Calculations with PBE in VASP gave the outward shift of the neighbours and maximum shift of a host atom of the 8 point defects in crystals that contain antimony in this table.

| crystal | crystal structure | defect | mean outward shift of neighbours (Å) | max. shift of a host atom (Å) |
|---|---|---|---|---|
| In2SbP | P3m1 | Sb-on-In antisite (next to 1 P and 3 Sb), cell of 36 atoms | 0.1 | 0.214 |
| Bi2Sb2Te5Se | – | Bi-on-Sb antisite, sheet, cell of 20 atoms | 0.1 | 0.080 |
| AlGa3In2Sb6 | P3m1 | Al-on-Ga antisite (site 1 of 3), cell of 36 atoms | 0.0 | 0.004 |
| InBi2SbTe6 | – | Te vacancy (next to 1 Bi and 2 Sb), sheet, cell of 19 atoms | 0.0 | 0.566 |
| InSb | zinc blende | In-on-Sb antisite, cell of 32 atoms | 0.0 | 0.039 |
| Ge2Sb2Te5 | Cm | Sb-on-Te antisite (site 2 of 5), cell of 36 atoms | 0.0 | 0.090 |
| BiSb3Te3Se3 | P1 | Sb-on-Te antisite (next to 3 Sb), cell of 30 atoms | −0.1 | 0.186 |
| Al3InSb4 | P-43m | Al-on-In antisite, cell of 32 atoms | −0.1 | 0.125 |

Sorting by maximum shift of a host atom does not sort the crystals by outward shift of the neighbours in any clear way. The largest maximum shift of a host atom belongs to the Te vacancy in InBi2SbTe6, at 0.566 Å, and the smallest maximum shift of a host atom to the Al-on-Ga antisite in AlGa3In2Sb6, at 0.004 Å.